For 13 crystals that contain silicon, the refractive index and shear modulus were computed with PBE using VASP 6.6.1, and the results are collected in the following table.

```
crystal	long-wavelength refractive index	shear modulus (GPa)
Si2SnO6 (C2)	1.66	23.9
SiO2 (C222_1)	1.48	30.4
In2SiGeO7 (Cm)	1.92	50.6
Na2AlInSi4O12 (C2)	1.72	60.7
Hf2SiSnO8 (I-4m2)	2.08	61.3
HfPtSi (half-Heusler)	3.95	65.8
LaTaSi2O8 (I-4m2)	2.07	68.2
Mg4SiGeO8 (C2/m)	1.80	80.8
ScNbSi2O8 (I-4m2)	2.17	100.5
ZnSiN2 (R-3m)	2.63	111.6
SiPbO3 (cubic perovskite)	2.44	116.0
SnSiO4 (Cmmm)	2.04	121.5
Si3SnC4 (P-43m)	2.82	146.8
```

The refractive indices range from 1.48 for SiO2 to 3.95 for HfPtSi. A broad positive relation between shear modulus and refractive index is observed: a higher shear modulus mostly goes with a higher refractive index. This does not hold for SnSiO4 compared with HfPtSi. With a higher shear modulus, 121.5 GPa versus 65.8 GPa, SnSiO4 nonetheless has a lower refractive index, 2.04 versus 3.95. Separating the 10 crystals that contain oxygen from the others gives mean refractive indices of 1.94 and 3.13, respectively.